What you see in the table are the lattice parameters a of 10 crystals of space group C222 that contain silver, calculated with r2SCAN using VASP. The mean atomic mass is not a calculated result. It follows directly from the formula.

| crystal | mean atomic mass (u) | a (Å) |
|---|---|---|
| Al8Cu3Ag | 42.9 | 4.9228 |
| Al8CuAg3 | 50.3 | 5.1691 |
| In4CuAgAs2Te4 | 107.6 | 6.2656 |
| In8CuAg3 | 108.8 | 5.5840 |
| NiAgSn8 | 111.6 | 6.4444 |
| CoAgSn8 | 111.6 | 6.4652 |
| In8AgAu | 122.3 | 6.4513 |
| AgAuSn8 | 125.5 | 6.4791 |
| CuAg3Au8 | 163.6 | 5.4635 |
| AgAuBi8 | 197.7 | 6.6727 |

The lattice parameter a and the mean atomic mass mostly go up together here. Where the lattice parameter a is larger, the mean atomic mass is usually higher too. CoAgSn8 and CuAg3Au8 go against the trend. CoAgSn8 has the larger lattice parameter a of the two (6.4652 Å versus 5.4635 Å), but its mean atomic mass of 111.6 u is lower than the 163.6 u we get for CuAg3Au8. The lattice parameter a spans from 4.9228 Å for Al8Cu3Ag up to 6.6727 Å for AgAuBi8.